**Shear modulus and bulk modulus in a set of crystals that contain silicon**

The following table covers 9 crystals that contain silicon. Their shear modulus and bulk modulus are not measured values but results of PET-OMAD-S calculations that I carried out with UPET 0.3.1.

| crystal | shear modulus (GPa) | bulk modulus (GPa) |
|---|---|---|
| W2Si3Ge (Cmmm) | 161.0 | 208.4 |
| NbSiC2 (R3m) | 77.6 | 196.3 |
| ZrSiCN (P4/mmm) | 138.0 | 191.4 |
| PdPtSiGe (Cc) | 53.7 | 159.2 |
| HfNbSi4 (Amm2) | 87.7 | 145.0 |
| Ti5Pt3Si8 (Pm) | 46.3 | 142.0 |
| TiSi (rock salt) | 29.5 | 113.8 |
| Si2GeSn (P4/mmm) | 31.9 | 79.3 |
| La2SiGe (Amm2) | 22.3 | 66.8 |

A higher bulk modulus usually goes together with a higher shear modulus in this table. The tendency does not hold for NbSiC2 and ZrSiCN. The bulk modulus is 196.3 GPa for NbSiC2 and 191.4 GPa for ZrSiCN, so it is higher for NbSiC2, whereas the shear modulus of NbSiC2 (77.6 GPa) is lower than that of ZrSiCN (138.0 GPa). The bulk modulus is highest for W2Si3Ge and lowest for La2SiGe, with values of 208.4 GPa and 66.8 GPa.